This table gives band gaps for 9 crystals of space group Cm. The values are not measured. They were calculated with SCAN, using VASP. The crystal structures were relaxed beforehand with a different method, PBEsol. The mean atomic mass follows from the chemical formula alone, so it is not a calculated result.

<table>
<tr><th>crystal</th><th>band gap (eV)</th><th>mean atomic mass (u)</th></tr>
<tr><td>Cs4Sb3Br3</td><td>0.000</td><td>113.66</td></tr>
<tr><td>Ca2Sn2Te3Se3</td><td>0.000</td><td>93.73</td></tr>
<tr><td>MnCdSeS</td><td>0.889</td><td>69.59</td></tr>
<tr><td>K2Cu2Br3Cl3</td><td>0.000</td><td>55.14</td></tr>
<tr><td>TaVO5</td><td>1.879</td><td>44.56</td></tr>
<tr><td>TiMoCN</td><td>0.000</td><td>42.46</td></tr>
<tr><td>InB2AsN2</td><td>0.661</td><td>39.90</td></tr>
<tr><td>Ga3AlN4</td><td>2.796</td><td>36.52</td></tr>
<tr><td>Ti4SN4O</td><td>2.112</td><td>29.56</td></tr>
</table>

The table shows a tendency for the band gap to decrease as the mean atomic mass increases. Some crystals do not fit this tendency. The tendency does not hold for MnCdSeS and TiMoCN. For MnCdSeS, the mean atomic mass is 69.59 u and the band gap is 0.889 eV. For TiMoCN, they are 42.46 u and 0.000 eV. So MnCdSeS has the higher mean atomic mass but the larger band gap.